The table below lists the formation energy, elastic constant C44 and Poisson's ratio of 12 crystals with the cubic perovskite structure, all calculated with MACE-MPA-0 in MACE.

```
crystal	formation energy (eV/atom)	C44 (GPa)	Poisson's ratio
SrTiO3	-3.30	110	0.2423
CsNbO3	-2.34	99	0.2423
AlRuO3	-1.16	76	0.3052
CaSiO3	-2.94	229	0.1981
NaNbO3	-2.56	68	0.2730
LiNbO3	-2.46	54	0.2992
AlGaO3	-1.78	64	0.2939
AlInO3	-2.02	81	0.2778
TaPbO3	-2.21	48	0.3484
KPbCl3	-1.54	5	0.3235
CaSnO3	-2.23	71	0.2662
PbTiO3	-2.43	94	0.2834
```

At the top end of the formation energy values sits AlRuO3 with -1.16 eV/atom. At the bottom end is SrTiO3 with -3.30 eV/atom. The Poisson's ratio and the formation energy largely go together in this set: a higher Poisson's ratio usually comes with a higher formation energy.

LiNbO3 and AlInO3 run against this pattern. LiNbO3 has the higher Poisson's ratio (0.2992 vs. 0.2778), and still its formation energy, -2.46 eV/atom, is lower than the -2.02 eV/atom found for AlInO3. A second exception is NaNbO3, which has a higher Poisson's ratio than CsNbO3 (0.2730 against 0.2423), yet its formation energy is lower than that of CsNbO3 (-2.56 eV/atom against -2.34 eV/atom). Splitting the table, we find a mean formation energy of -1.65 eV/atom for the 3 crystals that contain aluminium and of -2.45 eV/atom for all others.